**Band gap and electron affinity in a set of films that contain sulfur**

For 8 films that contain sulfur, the table gives the band gap and electron affinity. These values come from calculations with PBE+D4, carried out in VASP 6.6.1. The crystal structures were relaxed beforehand with PBE.

```
crystal           crystal structure    film  band gap (eV)  electron affinity (eV)
Cd2SeS(11-20)                  R-3m   7.9 Å           0.27                     4.9
Au2S3(010)                     Fdd2  10.8 Å           0.30                     4.9
Zn2CdHgS4(11-20)               P3m1  10.0 Å           1.49                     4.4
CdS(11-20)                 wurtzite   8.4 Å           1.85                     4.3
Zn2CdSeS2(100)                 Imm2   8.0 Å           1.85                     4.0
Zn3Se2S(11-20)                 P3m1   8.0 Å           2.02                     3.8
LiAlS2(11-20)                   R3m   9.5 Å           2.15                     3.8
Mg5TeSe3S(100)                 Imm2   8.6 Å           2.02                     3.4
```

On the whole, crystals with a larger band gap have a smaller electron affinity, though there are exceptions. The tendency does not always hold. For LiAlS2(11-20) the band gap is 2.15 eV, for Mg5TeSe3S(100) it is 2.02 eV. The electron affinity of LiAlS2(11-20) is 3.8 eV, which is larger than the 3.4 eV of Mg5TeSe3S(100).